## Lattice parameter a, Fermi velocity, formation energy and maximum zone-centre phonon frequency without LO shift of crystals of the CsCl type

Below you'll find lattice parameter a, Fermi velocity, formation energy and maximum zone-centre phonon frequency without LO shift of 6 crystals of the CsCl type, as calculated with AM05 in SIESTA.

```
crystal,a (Å),mean Fermi velocity (×10⁵ m/s),formation energy (eV/atom),"max. phonon at Γ, no LO shift (cm⁻¹)"
YCu,3.41,5.9,-0.1706,163.2
ZnAu,3.13,14.8,-0.2323,175.7
FePd,3.00,2.7,0.1152,185.5
WMo,3.14,6.4,-0.0148,192.5
CoSi,2.75,2.6,-0.5749,299.0
AlRu,2.97,5.7,-0.6150,328.4
```

By and large, the maximum zone-centre phonon frequency without LO shift is lower for crystals whose lattice parameter a is larger. An exception shows up with WMo, whose lattice parameter a of 3.14 Å is larger than that of ZnAu (3.13 Å). Its maximum zone-centre phonon frequency without LO shift, 192.5 cm⁻¹, is nonetheless higher than the 175.7 cm⁻¹ of ZnAu. YCu has the largest lattice parameter a here (3.41 Å), and CoSi the smallest (2.75 Å).